## Point defects in crystals that contain zinc: maximum atomic spin moment and maximum gap near the Fermi level

Listed here are 10 point defects in crystals that contain zinc with their maximum atomic spin moment and maximum gap near the Fermi level, calculated at the PBE level using VASP.

| crystal | crystal structure | defect | max. spin moment of an atom (μB) | max. gap near the Fermi level (eV) |
|---|---|---|---|---|
| MgZn3O4 | P-43m | 8.33% Cu | 0.57 | 0.43 |
| MgZn4CdO6 | Cm | Zn vacancy (site 2 of 4), cell of 23 atoms | 0.33 | 0.90 |
| MgZnSe2 | R3m | Sb-doped, cell of 28 atoms | 0.21 | 0.99 |
| ZnGa2S4 | I-4 | Pb-doped, cell of 35 atoms | 0.12 | 1.11 |
| Zn2GeSnO6 | R3 | Ge vacancy, cell of 39 atoms | 0.32 | 1.31 |
| ZnGa2O4 | spinel | N-doped, cell of 28 atoms | 0.39 | 1.62 |
| Ca4ZnO5 | I4/m | 8.33% Ga | 0.28 | 1.64 |
| MgZnSi2N4 | P2_1 | N vacancy (site 1 of 4), cell of 31 atoms | 0.14 | 1.74 |
| ZnWO4 | P2/c | Ta-doped, cell of 24 atoms | 0.11 | 2.91 |
| MgZnW2O8 | P2 | Nb-doped, cell of 24 atoms | 0.11 | 3.03 |

Crystals with a larger maximum gap near the Fermi level mostly have a smaller maximum atomic spin moment. Compared with Sb-doped MgZnSe2, N-doped ZnGa2O4 has a larger maximum gap near the Fermi level, 1.62 eV against 0.99 eV. Its maximum atomic spin moment, however, is larger: 0.39 μB for N-doped ZnGa2O4 and 0.21 μB for Sb-doped MgZnSe2. Averaged over the 7 crystals that contain oxygen, the maximum atomic spin moment is 0.30 μB. For the rest of the table, the mean is 0.16 μB.